Calculated density and volume per atom of elemental crystals

Calculations with PBEsol+D3(BJ)+ATM in GPAW 26.7.0 give the density and volume per atom of the 6 elemental crystals listed below.

| crystal | structure | density (g/cm³) | volume per atom (Å³) |
|---|---|---|---|
| Ge | Cmmm | 6.79 | 17.75 |
| Sn | Immm | 7.86 | 25.08 |
| Hf | hcp | 14.04 | 21.11 |
| Au | Pm-3m | 16.85 | 19.41 |
| Au | hcp | 19.38 | 16.88 |
| Pt | hcp | 21.84 | 14.83 |

The volume per atom ranges from 14.83 Å³ for Pt to 25.08 Å³ for Sn. The density and the volume per atom tend to move in opposite directions: a higher density usually comes with a smaller volume per atom. The tendency does not hold for Hf and Ge. The density of Hf is higher (14.04 g/cm³ against 6.79 g/cm³), but its volume per atom is larger (21.11 Å³ against 17.75 Å³). Although Hf has the larger volume per atom, it is the denser of the two. Its heavier atoms, averaging 178.49 u against 72.63 u for Ge, are the reason.